Using Quantum ESPRESSO with PBEsol, the elastic constant C12, Debye temperature and formation energy were computed for 8 crystals of space group I-4m2 that contain tellurium. The table below summarises the results.

```
crystal	C12 (GPa)	elastic Debye temperature (K)	formation energy (eV/atom)
Zn5TeSe2S2	33	284.17	-0.64
ZnHg2Te3	26	155.88	-0.20
Zn3Hg2Te5	26	179.00	-0.27
ZnCd2Te3	25	176.78	-0.36
CdHg4Te5	25	139.58	-0.17
MgCd2Te3	25	164.95	-0.52
Mg3Te2Se	25	197.54	-0.94
MgHg2Te3	25	143.15	-0.34
```

On the whole, where the formation energy was higher, the Debye temperature was lower. This tendency did not hold for Zn3Hg2Te5 and MgCd2Te3. Although Zn3Hg2Te5 had the higher formation energy (-0.27 eV/atom against -0.52 eV/atom), its Debye temperature of 179.00 K was higher than the 164.95 K of MgCd2Te3. Splitting the table gave a mean formation energy of -0.25 eV/atom for the 4 crystals that contain mercury and of -0.61 eV/atom for the others. Of the crystals in the table, CdHg4Te5 had the highest formation energy, at -0.17 eV/atom, and Mg3Te2Se the lowest, at -0.94 eV/atom.